Minimum direct gap, mean nearest-neighbour distance and formation energy computed for crystals of three elements

Below are the minimum direct gap, mean nearest-neighbour distance and formation energy of 12 crystals of three elements. The calculations used LDA as implemented in GPAW 26.7.0. Mean atomic masses need no calculation of the kind above. They are read off the chemical formula.

```
crystal  structure  minimum direct gap (eV)  mean nearest-neighbour distance (Å)  formation energy (eV/atom)  mean atomic mass (u)
TiSi3O8       Pmmm                    1.078                                1.783                     -3.0824                    22
AlGa3O6         Cm                    2.781                                1.840                     -2.4352                    33
ZnIn2O4     spinel                    1.434                                2.035                     -1.8114                    51
SiSe2O6     P2_1/c                    4.242                                1.729                     -1.6667                    31
BiAsO4      I4_1/a                    3.004                                1.826                     -1.5777                    58
LiGaBr4       Cmmm                    1.010                                2.511                     -1.2739                    66
BaLiP        P-62m                    0.590                                2.970                     -0.9113                    58
MgGeS3         R-3                    0.961                                2.393                     -0.7998                    39
LuBSe3        R-3c                    1.805                                2.097                     -0.7984                    85
MoTeS          R3m                    1.279                                2.490                     -0.6612                    85
LiAsSe2        R3m                    1.182                                2.683                     -0.5247                    60
GaCuTe2      I-42d                    0.434                                2.534                     -0.2518                    97
```

The mean nearest-neighbour distance ranges from 1.729 Å for SiSe2O6 to 2.970 Å for BaLiP. Compared pair by pair, the crystal whose mean nearest-neighbour distance is larger usually has the higher formation energy too. LiGaBr4 and LuBSe3 run counter to this tendency. The mean nearest-neighbour distance of LiGaBr4 (2.511 Å) exceeds that of LuBSe3 (2.097 Å), whereas the formation energy of LiGaBr4 (-1.2739 eV/atom) is lower than that of LuBSe3 (-0.7984 eV/atom).